The following values of the density and elastic constant C33 refer to 11 crystals that contain chlorine and were obtained from PET-MAD-S 1.6+D3(BJ) calculations performed with UPET.

| crystal | structure | density (g/cm³) | C33 (GPa) |
|---|---|---|---|
| MgZnCl4 | P-4m2 | 2.605 | 17 |
| Rb2CdCl2F2 | P4/mmm | 3.479 | 26 |
| Rb4TiPtCl12 | P-3m1 | 3.495 | 29 |
| TiPbCl6 | R3 | 3.520 | 19 |
| CdPtCl6 | R-3m | 3.612 | 60 |
| ZnCd2Cl6 | P-3m1 | 3.956 | 26 |
| BaCdCl2F2 | R-3m | 4.122 | 53 |
| BaCaNCl | R3m | 4.161 | 102 |
| CdHgPCl | R3m | 5.763 | 39 |
| CuBiAsCl | P3m1 | 5.936 | 38 |
| CuBiSbCl | P3m1 | 6.105 | 57 |

- The highest elastic constant C33 in the table belongs to BaCaNCl (102 GPa), the lowest to MgZnCl4 (17 GPa).
- A tendency can be seen for the elastic constant C33 to be higher in those crystals whose density is higher.
- CuBiAsCl and CdPtCl6 illustrate that the relation is not strict: CuBiAsCl has the higher density of the two (5.936 g/cm³ against 3.612 g/cm³), yet the lower elastic constant C33 (38 GPa against 60 GPa).
- CuBiSbCl is a further exception when compared with BaCaNCl. Its density is higher (6.105 g/cm³, compared with 4.161 g/cm³ for BaCaNCl), whereas its elastic constant C33 is lower (57 GPa, compared with 102 GPa).
- BaCdCl2F2 and BaCaNCl have nearly the same density, 4.122 g/cm³ and 4.161 g/cm³, yet differ clearly in elastic constant C33, with 53 GPa against 102 GPa.

These results do not indicate whether every crystal listed can be prepared. Some of them have not been made and exist only in calculations.